Scope: 6 crystals of two elements. Quantities: transverse speed of sound, shear modulus, minimum optical phonon frequency and longitudinal speed of sound. Method: EAM, run in LAMMPS 22 Jul 2025.

\begin{tabular}{lrrrr}
\hline
crystal & transverse speed of sound (km/s) & shear modulus (GPa) & min. optical phonon at Γ (cm⁻¹) & longitudinal speed of sound (km/s) \\
\hline
Co5Cu3 (R-3m) & 2.649 & 62.2 & 123 & 5.210 \\
TiPt3 (Cu3Au type) & 1.674 & 47.6 & 92 & 4.085 \\
Ag2Mo (Immm) & 1.834 & 33.5 & 86 & 4.050 \\
TaW3 (Cmmm) & 2.621 & 128.2 & 78 & 4.897 \\
Ag3Pt (Pmmm) & 1.771 & 42.3 & 74 & 3.765 \\
Pt5Mo (P-62m) & 1.603 & 49.6 & 59 & 3.986 \\
\hline
\end{tabular}

Most crystals with a higher longitudinal speed of sound also show a higher minimum optical phonon frequency. Compare TaW3 and TiPt3. The longitudinal speed of sound is 4.897 km/s for TaW3 and 4.085 km/s for TiPt3, and the minimum optical phonon frequency is 78 cm⁻¹ for TaW3 and 92 cm⁻¹ for TiPt3. The crystal with the higher longitudinal speed of sound thus has the lower minimum optical phonon frequency, against the tendency.